## Computed change in volume per atom and gap between filled and empty levels for point defects in crystals that contain silicon

We calculated the change in volume per atom and gap between filled and empty levels of 9 point defects in crystals that contain silicon. The method was r2SCAN, and the runs were done in VASP 6.6.1.

| crystal | crystal structure | defect | change in volume (%) | gap between filled and empty levels (eV) |
|---|---|---|---|---|
| Si3Ge5Sn2 | C2 | 20% C | -11.96 | 0.505 |
| Si4Ge3Sn | Cm | Ga-doped, cell of 32 atoms | -1.50 | 0.000 |
| Si5GeN8 | Cc | C-doped, cell of 28 atoms | 1.37 | 1.352 |
| SiSn | R3m | Bi-doped, cell of 30 atoms | 1.59 | 0.000 |
| Si3Sn3N8 | Pm | Ge-doped, cell of 28 atoms | 1.69 | 1.888 |
| K2SiF6 | Fm-3m | Rb-doped, cell of 36 atoms | 1.99 | 8.576 |
| YNbSi2O8 | I-4m2 | 25% Ga | 3.44 | 0.000 |
| SiGeSn2O8 | Immm | F-doped, cell of 24 atoms | 3.54 | 0.000 |
| SiO2 | P3_221 | F-doped, cell of 27 atoms | 5.59 | 2.416 |

Put the gap between filled and empty levels next to the change in volume per atom. No clear pattern shows up in this set. Look at the 5 crystals that contain tin. On average their gap between filled and empty levels is 0.479 eV. For the rest it is 3.086 eV.